For 20 crystals that contain phosphorus, the density and volume per atom were calculated with PET-OMat-S in UPET 0.3.1. The values are given below.

| crystal | structure | density (g/cm³) | volume per atom (Å³) |
|---|---|---|---|
| Ta6AsP5 | P-62m | 11.28 | 16.1 |
| Sr4Au4Bi2AsP | Imm2 | 8.26 | 27.8 |
| Hg2PCl | R3m | 6.46 | 30.0 |
| Ba2InPO6 | P4/mmm | 6.21 | 13.8 |
| RuP2 | Pnnm | 6.13 | 14.7 |
| Ca6Ag6As5P | P-6 | 5.53 | 21.6 |
| InB2PN2 | P3m1 | 4.81 | 11.2 |
| Be3InAs2P | P-6m2 | 4.44 | 17.2 |
| Al2Ga2SbAs2P | Aem2 | 4.22 | 24.4 |
| AlGa3Sb2P6 | P1 | 4.14 | 22.2 |
| B2AsP | P-4m2 | 4.12 | 12.8 |
| B4SbP3 | P-43m | 4.04 | 13.2 |
| AlGa2AsP2 | Imm2 | 3.86 | 21.7 |
| AlGaPN | Pmc2_1 | 3.82 | 15.4 |
| AlGa2InP4 | Pm | 3.79 | 22.2 |
| Al3SbAsP | P3m1 | 3.46 | 24.7 |
| AlGa2BP4 | R3m | 3.38 | 18.5 |
| Ge3P4 | P6_3/m | 3.36 | 24.1 |
| BP | NiAs type | 3.34 | 10.4 |
| Al5BP6 | Cm | 2.40 | 19.1 |

Of all entries, the volume per atom is largest for Hg2PCl, at 30.0 Å³, and smallest for BP, at 10.4 Å³. The volume per atom does not follow the density in any clear way here. Relation used: density = mean atomic mass / volume per atom. For mass in u and volume in Å³, a factor of 1.6605 converts the result to g/cm³. AlGa2BP4 and BP have nearly the same density (3.38 g/cm³ and 3.34 g/cm³) but clearly different volumes per atom (18.5 Å³ and 10.4 Å³).